### Sheets that contain iron: density of states near the Fermi level and maximum atomic spin moment

For 8 sheets that contain iron, the density of states near the Fermi level and maximum atomic spin moment were calculated in GPAW with LDA. The results are tabulated here. The structures used here were first relaxed with rev-vdW-DF2.

\begin{tabular}{lrrr}
\hline
crystal & form & DOS within 0.2 eV of the Fermi level (states/eV per atom) & max. spin moment of an atom (μB) \\
\hline
VFeBr6 & 2 layers & 1.5 & 3.44 \\
FeI2 & single layer & 1.3 & 3.25 \\
FeBr2 & parallel, Br over Br & 1.2 & 3.33 \\
FeCl2 & 3 layers & 0.9 & 3.38 \\
MnFeP2S6 & single layer & 0.9 & 3.82 \\
FeTe & 4 layers & 0.8 & 1.88 \\
Fe2AsI & 2 layers & 0.6 & 2.28 \\
FeCuCl4 & single layer & 0.6 & 3.57 \\
\hline
\end{tabular}

The maximum atomic spin moment of VFeBr6 and of FeCl2 is almost equal, 3.44 μB against 3.38 μB. The density of states near the Fermi level is not: 1.5 states/eV per atom against 0.9 states/eV per atom. The maximum atomic spin moment and the density of states near the Fermi level show no consistent connection here.